The ionisation energy, electron affinity and band gap shown below were computed for 12 films with (11-20) faces that contain nitrogen using r2SCAN in VASP. Structural relaxation had been carried out beforehand with PBEsol, and these structures were used without change.

```
crystal              crystal structure                    film  ionisation energy (eV)  electron affinity (eV)  band gap (eV)
Li4NCl(11-20)                     R-3m                   5.4 Å                   3.028                     1.3            1.7
AlBN2(11-20)                       R3m                   8.5 Å                   5.195                     2.2            3.0
Al2B3SbN6(11-20)                     –  8 Å, Sb at the surface                   5.389                     2.4            3.0
AlN(11-20)                    wurtzite                   9.3 Å                   6.085                     2.5            3.6
GaAlN2(11-20)                        –  8 Å, Ga at the surface                   5.932                     3.3            2.6
AlInSbN(11-20)                    P3m1                   3.9 Å                   5.327                     3.5            1.9
Al5AsP2N2(11-20)                   R3m                   3.6 Å                   5.652                     3.5            2.2
Al5Ga3In2N10(11-20)                  –  8 Å, In at the surface                   5.340                     3.6            1.7
MgGeN2(11-20)                     P3m1                   9.6 Å                   5.014                     3.9            1.1
B2PN(11-20)                       P3m1                  10.1 Å                   4.630                     4.0            0.7
Ga2PN(11-20)                      P3m1                   5.3 Å                   5.600                     4.2            1.4
In2AsN(11-20)                      R3m                   7.7 Å                   4.994                     4.5            0.5
```

In terms of ionisation energy, the table spans from Li4NCl(11-20), at 3.028 eV, up to AlN(11-20), at 6.085 eV. In most cases, a crystal with a higher ionisation energy than another also has a larger band gap.

An example of an exception is provided by Ga2PN(11-20) and AlBN2(11-20). The ionisation energy is higher for Ga2PN(11-20) (5.600 eV) than for AlBN2(11-20) (5.195 eV), but the band gap is smaller for Ga2PN(11-20), at 1.4 eV against 3.0 eV. Likewise, MgGeN2(11-20) has a higher ionisation energy than Li4NCl(11-20) (5.014 eV and 3.028 eV, respectively), but the band gap of MgGeN2(11-20) is smaller: 1.1 eV, compared with 1.7 eV for Li4NCl(11-20).